Calculations with PBEsol in VASP provided the density of states near the Fermi level and defect formation energy of the 14 point defects in crystals that contain scandium in the table.

| crystal | crystal structure | defect | DOS within 0.4 eV of the Fermi level (states/eV per atom) | defect formation energy (eV) |
|---|---|---|---|---|
| ScN | rock salt | N interstitial, cell of 55 atoms | 0.086 | 7.632 |
| ScP | rock salt | Sc interstitial, cell of 33 atoms | 0.226 | 6.482 |
| ScTaInC | P6_3mc | Sc vacancy, +0.8% biaxial strain in the (0001) plane, cell of 31 atoms | 0.430 | 4.739 |
| ScTiH4 | R-3m | Ti vacancy, cell of 23 atoms | 0.260 | 3.146 |
| ScAl3 | Cu3Au type | Sc vacancy, cell of 31 atoms | 0.350 | 2.553 |
| YSc3AlInAs6 | Pmm2 | As vacancy (site 5 of 6), cell of 23 atoms | 0.326 | 2.301 |
| ScIr2 | cubic Laves | Sc vacancy, cell of 23 atoms | 0.793 | 1.993 |
| Sc6InCd | P-6m2 | Cd interstitial, cell of 25 atoms | 1.244 | 1.948 |
| ScAlAg2 | Heusler | Sc vacancy, cell of 31 atoms | 0.435 | 1.692 |
| LaScSb | I4/mmm | Sc-on-La antisite, cell of 30 atoms | 1.358 | 0.739 |
| ScRuP | P-62m | Sc-on-Ru antisite, cell of 27 atoms | 0.415 | 0.686 |
| Sc2Al3Pd3 | P-4m2 | Al-on-Pd antisite (next to 6 Al, 2 Pd and 4 Sc), cell of 32 atoms | 0.658 | 0.260 |
| ScAl | R-3m | H interstitial, +4.5% biaxial strain in the (111) plane, cell of 33 atoms | 0.630 | -0.099 |
| ScCu2N2Cl | P-6m2 | Cl-on-N antisite, cell of 24 atoms | 0.676 | -1.765 |

With 1.358 states/eV per atom, the density of states near the Fermi level of the Sc-on-La antisite in LaScSb is the highest in the set. With 0.086 states/eV per atom, that of the N interstitial in ScN is the lowest. Crystals with a higher density of states near the Fermi level tend to have a lower defect formation energy, although not without exception. The Sc vacancy in ScIr2 and the Sc-on-Ru antisite in ScRuP do not follow this trend. The Sc vacancy in ScIr2 has the higher density of states near the Fermi level (0.793 states/eV per atom against 0.415 states/eV per atom), but its defect formation energy is higher (1.993 eV against 0.686 eV). A further exception is the Cd interstitial in Sc6InCd: its density of states near the Fermi level of 1.244 states/eV per atom is higher than that of the H interstitial in ScAl (0.630 states/eV per atom), yet its defect formation energy of 1.948 eV is higher than that of the H interstitial in ScAl (-0.099 eV). The defects are treated as neutral. Defect energies are given with respect to exchange of atoms with the pure elements.